## Crystals of space group P31m that contain carbon and their lattice parameter a, Poisson's ratio, density and Young's modulus

We calculated the lattice parameter a, Poisson's ratio, density and Young's modulus of 7 crystals of space group P31m that contain carbon. The method was PET-MAD-S 1.6. The calculations ran in UPET.

\begin{tabular}{lrrrr}
\hline
crystal & a (Å) & Poisson's ratio & density (g/cm³) & Young's modulus (GPa) \\
\hline
Si6Ge5C & 6.5066 & 0.23 & 3.963 & 152.89 \\
Si2SnC & 6.2367 & 0.24 & 4.508 & 172.56 \\
HfSn5C6 & 6.1962 & 0.27 & 7.272 & 190.65 \\
Zr3Hf3C5N & 5.6771 & 0.24 & 9.680 & 328.13 \\
Zr3Hf3CN5 & 5.4592 & 0.22 & 10.337 & 399.45 \\
TaNbC & 5.4086 & 0.31 & 11.409 & 276.68 \\
Ta4CN & 5.3570 & 0.28 & 15.339 & 328.61 \\
\hline
\end{tabular}

Sort the crystals by density and by lattice parameter a. One order is the exact reverse of the other. Split the table into two groups. The 3 crystals that contain nitrogen have a mean density of 11.785 g/cm³. The rest have a mean of 6.788 g/cm³.